## Calculated Poisson's ratio, transverse speed of sound and shear modulus of crystals that contain calcium

This table gives the Poisson's ratio, transverse speed of sound and shear modulus of 15 crystals that contain calcium. The values come from PBE calculations run in Quantum ESPRESSO.

\begin{tabular}{lrrrr}
\hline
crystal & structure & Poisson's ratio & transverse speed of sound (km/s) & shear modulus (GPa) \\
\hline
CaPb3 & Cu3Au type & 0.32 & 1.3 & 16 \\
CaTe & rock salt & 0.24 & 2.4 & 24 \\
CaHg & CsCl type & 0.26 & 1.7 & 20 \\
Cs2Ca2Br5Cl & I4/mmm & 0.27 & 1.8 & 11 \\
Ca6Ge2SO & Fm-3m & 0.21 & 3.4 & 33 \\
Ca2WMoO8 & I-4 & 0.30 & 2.6 & 33 \\
Cs2Ca2BrCl5 & I4/mmm & 0.26 & 2.1 & 13 \\
Ca3CO & Pm-3m & 0.19 & 4.4 & 51 \\
Ca3PI3 & Pm-3m & 0.24 & 2.3 & 20 \\
CaPd & CsCl type & 0.33 & 1.9 & 21 \\
Ca6SiCO2 & Fm-3m & 0.18 & 4.4 & 51 \\
CaS & rock salt & 0.22 & 3.9 & 39 \\
Sr3Ca5 & I4/mmm & 0.29 & 1.9 & 7 \\
CaPbS2 & P4/mmm & 0.25 & 2.5 & 32 \\
CaSnO3 & cubic perovskite & 0.27 & 4.0 & 83 \\
\hline
\end{tabular}

The highest Poisson's ratio in the table belongs to CaPd, at 0.33. The lowest belongs to Ca6SiCO2, at 0.18. Crystals with a higher transverse speed of sound mostly have a lower Poisson's ratio. This is a tendency, and exceptions occur. Against the trend, the Poisson's ratio of CaSnO3 is higher than that of CaTe, at 0.27 against 0.24. This holds although the transverse speed of sound of CaSnO3 is higher, at 4.0 km/s against 2.4 km/s. These calculations do not tell whether each crystal can be made. A few of them have only been described on paper.